Crystals of space group P-6m2 that contain ruthenium: densities of states near the Fermi level

We calculated the densities of states near the Fermi level of 13 crystals of space group P-6m2 that contain ruthenium. The method was r2SCAN, and the program was VASP. The geometries used here come from an earlier relaxation with PBEsol. The mean atomic mass is derived from the formula of each crystal. It is not an output of the calculations.

| crystal | mean atomic mass (u) | DOS within 0.2 eV of the Fermi level (states/eV per atom) |
|---|---|---|
| HfRuN2 | 76.9 | 0.588 |
| RuWCN | 77.7 | 0.640 |
| RuMoCN | 55.8 | 0.676 |
| CuRu3 | 91.7 | 0.697 |
| Cu3Ru | 72.9 | 0.697 |
| NbRuCN | 55.0 | 0.717 |
| YGaRu3Bi | 111.8 | 0.771 |
| RhRu5 | 101.4 | 0.851 |
| PtRu5 | 116.7 | 0.873 |
| Ru4SiGe | 84.2 | 0.897 |
| NiRu5 | 94.0 | 0.902 |
| Co2NiRu | 69.4 | 0.964 |
| Al2Co3Ru3 | 66.7 | 1.167 |

The data give no sign of a systematic connection between density of states near the Fermi level and mean atomic mass. The density of states near the Fermi level of Al2Co3Ru3 is the highest in this set, at 1.167 states/eV per atom. At the other end, HfRuN2 has a density of states near the Fermi level of 0.588 states/eV per atom.